UPET 0.3.1 calculations with PET-OMat-S gave the distance to the site's neighbours, change in volume per atom and substitution energy of the 7 arsenic-doped crystals tabulated below.

```json
[
  {"crystal": "ZnAlNO", "crystal structure": "Pca2_1", "defect": "As-doped, cell of 32 atoms", "mean distance to neighbours (Å)": 2.31, "change in volume (%)": 5.26, "substitution energy (eV)": 3.645},
  {"crystal": "BaNa2S2", "crystal structure": "P-3m1", "defect": "As-doped, cell of 30 atoms", "mean distance to neighbours (Å)": 3.09, "change in volume (%)": 1.44, "substitution energy (eV)": 2.915},
  {"crystal": "ZnBeS2", "crystal structure": "P3m1", "defect": "As-doped, −3% biaxial strain in the (0001) plane, cell of 36 atoms", "mean distance to neighbours (Å)": 2.23, "change in volume (%)": 0.47, "substitution energy (eV)": 2.534},
  {"crystal": "TaCu3S4", "crystal structure": "P-43m", "defect": "As-doped, cell of 32 atoms", "mean distance to neighbours (Å)": 2.46, "change in volume (%)": 0.57, "substitution energy (eV)": 1.794},
  {"crystal": "CoPdSi", "crystal structure": "P-62m", "defect": "As-doped, cell of 27 atoms", "mean distance to neighbours (Å)": 2.42, "change in volume (%)": 0.79, "substitution energy (eV)": 0.767},
  {"crystal": "Sn", "crystal structure": "diamond", "defect": "As-doped, cell of 32 atoms", "mean distance to neighbours (Å)": 2.78, "change in volume (%)": -0.53, "substitution energy (eV)": 0.216},
  {"crystal": "GaIn3P4", "crystal structure": "Amm2", "defect": "As-doped, +2.25% biaxial strain in the (001) plane, cell of 32 atoms", "mean distance to neighbours (Å)": 2.61, "change in volume (%)": 0.49, "substitution energy (eV)": -0.029}
]
```

Substitution energy and change in volume per atom tend to rise together: a higher substitution energy mostly means a larger change in volume per atom. The tendency fails for As-doped ZnBeS2 compared with As-doped CoPdSi: substitution energy 2.534 eV against 0.767 eV, yet change in volume per atom 0.47 % against 0.79 %, so its change in volume per atom is smaller despite its higher substitution energy. The change in volume per atom is largest for As-doped ZnAlNO and smallest for As-doped Sn, at 5.26 % and -0.53 %. All defects are neutral. Their energies are for atoms exchanged with the pure elements.